## Calculated Young's modulus, bulk modulus and minimum optical phonon frequency of crystals of space group C2/m

We compute the Young's modulus, bulk modulus and minimum optical phonon frequency of 10 crystals of space group C2/m with PET-OMat-S, using UPET 0.3.1, and collect the results in the table below.

```
crystal    Young's modulus (GPa)  bulk modulus (GPa)  min. optical phonon at Γ (cm⁻¹)
FeReB8                     456.7              268.53                              174
TaNbMo2                    163.5              216.04                              140
FeNi6                      235.1              169.69                              134
TaNbAl6                    221.8              126.44                              134
YScAlN3                    243.8              177.17                              132
Fe2Co4Ni                   161.3              168.82                              116
Sc3In2N5                   268.6              178.21                              110
Al7Co                       86.4               95.51                               70
Co3RuSi8                   132.4              156.52                               44
LiMgAgTe2                   30.1               29.06                              -39
```

The highest bulk modulus belongs to FeReB8 (268.53 GPa) and the lowest bulk modulus to LiMgAgTe2 (29.06 GPa). The Young's modulus and the bulk modulus follow a common trend: where the Young's modulus is higher, the bulk modulus is usually higher too.

One exception is FeNi6: its Young's modulus is higher than that of TaNbMo2 (235.1 GPa against 163.5 GPa), yet its bulk modulus is lower (169.69 GPa against 216.04 GPa). The trend also fails for TaNbAl6 relative to Fe2Co4Ni. For TaNbAl6 we obtain a Young's modulus of 221.8 GPa and a bulk modulus of 126.44 GPa, and for Fe2Co4Ni the values are 161.3 GPa and 168.82 GPa. Thus TaNbAl6 has the higher Young's modulus but the lower bulk modulus. A minus sign in front of a frequency marks it as imaginary. Such a mode means that the crystal is unstable in the structure listed.